So far, 7 point defects in crystals that contain iridium have been calculated with PBE in GPAW, and their maximum atomic spin moment and density of states near the Fermi level are listed in the table.

| crystal | crystal structure | defect | max. spin moment of an atom (μB) | DOS within 0.4 eV of the Fermi level (states/eV per atom) |
|---|---|---|---|---|
| Cu3Pt2Ir | P3m1 | 12.5% Ga | 0.0 | 0.76 |
| Co3Ir | P6_3/mmc | Zn-doped, cell of 24 atoms | 1.6 | 1.27 |
| Co2Ir | Immm | Ir vacancy, +4.5% biaxial strain in the (010) plane, cell of 23 atoms | 1.7 | 1.54 |
| AlCoIr2 | P-3m1 | Ni-doped, cell of 32 atoms | 1.8 | 0.84 |
| IrRu3O8 | Cmmm | Cr-doped, cell of 24 atoms | 2.1 | 0.57 |
| Mn2FeIr | Heusler | Ir-on-Mn antisite, cell of 32 atoms | 2.7 | 1.04 |
| Ir | hcp | 6.25% Mn | 2.7 | 1.19 |

No clear connection between maximum atomic spin moment and density of states near the Fermi level appears in these results.